### Results for crystals that contain cobalt: density and maximum atomic spin moment

The table below lists the density and maximum atomic spin moment of 8 crystals that contain cobalt, as calculated with revTPSS in VASP 6.6.1.

```
crystal,density (g/cm³),max. spin moment of an atom (μB)
FeCo (CsCl type),8.6,2.77
Co2Cu4PdPt (P4mm),11.6,1.80
CoRh (R-3m),11.0,1.74
CoNiRu (Cm),10.5,1.56
Fe2CoNiB4 (Pm),7.4,0.91
CoNiB (Fmmm),8.5,0.74
BeCo (CsCl type),6.7,0.39
AlCo (CsCl type),6.3,0.00
```

Of the crystals in the table, FeCo has the largest maximum atomic spin moment, at 2.77 μB, and AlCo the smallest maximum atomic spin moment, at 0.00 μB. The two properties tend to move together: where the density is higher, the maximum atomic spin moment is usually larger too. The tendency does not hold for CoRh and FeCo. Here the crystal with the higher density is CoRh (11.0 g/cm³ against 8.6 g/cm³), but the maximum atomic spin moment of CoRh (1.74 μB) is smaller than that of FeCo (2.77 μB).